Calculated electron affinity, ionisation energy and minimum direct gap of films that contain tellurium

For 6 films that contain tellurium, the electron affinity, ionisation energy and minimum direct gap were calculated with PW91 using PySCF, and the results are given below. Geometries were taken from a prior relaxation with r2SCAN.

```
crystal           crystal structure                     film  electron affinity (eV)  ionisation energy (eV)  minimum direct gap (eV)
SrSnTe2(001)                      –  13 Å, Sn at the surface                   3.847                    4.48                     0.64
Cd2HgTeS2(11-20)               P3m1                    8.6 Å                   4.375                    5.58                     1.21
Pb4TeSeS2(100)                 C2/m                   14.1 Å                   4.087                    5.32                     1.37
BaSrTe2(001)                      –  13 Å, Ba at the surface                   2.117                    3.66                     1.54
SrCaTe2(001)                      –  13 Å, Ca at the surface                   2.388                    4.44                     2.06
SrTe(001)                         –  13 Å, Sr at the surface                   2.086                    4.15                     2.06
```

Across the table, the minimum direct gap tends to be smaller in crystals whose electron affinity is larger. Cd2HgTeS2(11-20) and SrSnTe2(001) go against this tendency. The electron affinity of Cd2HgTeS2(11-20) is larger (4.375 eV against 3.847 eV), yet its minimum direct gap is larger: 1.21 eV against 0.64 eV.